**Calculated elastic constant C33, elastic constant C44 and Poisson's ratio of crystals that contain nickel**

This brief covers 9 crystals that contain nickel. Their elastic constant C33, elastic constant C44 and Poisson's ratio, as listed in the table, were calculated with PET-OMat-S in UPET 0.3.1.

| crystal | C33 (GPa) | C44 (GPa) | Poisson's ratio |
|---|---|---|---|
| NiCuRu4 (P-3m1) | 396.38 | 90 | 0.2907 |
| FeNi6Pt (P4/mmm) | 270.17 | 121 | 0.2998 |
| FeNi2Pt (R3m) | 345.22 | 71 | 0.3082 |
| NiIr (P-3m1) | 394.04 | 79 | 0.3156 |
| In2Ni (P4/mmm) | 136.83 | 21 | 0.3193 |
| V2Ni9W (R3m) | 356.23 | 70 | 0.3249 |
| InNi2Au (P4/mmm) | 173.92 | 79 | 0.3286 |
| Nb2Ni3Ag (R-3m) | 266.20 | 61 | 0.3303 |
| NiCu2Ag (P-3m1) | 217.67 | 37 | 0.3475 |

Of all entries, the Poisson's ratio is highest for NiCu2Ag, at 0.3475, and lowest for NiCuRu4, at 0.2907. The table shows Poisson's ratio and elastic constant C44 moving in opposite directions: where the Poisson's ratio is higher, the elastic constant C44 is mostly lower. The tendency does not hold for InNi2Au compared with In2Ni. Although the Poisson's ratio of InNi2Au is higher, 0.3286 as opposed to 0.3193, its elastic constant C44 of 79 GPa is higher than the 21 GPa of In2Ni.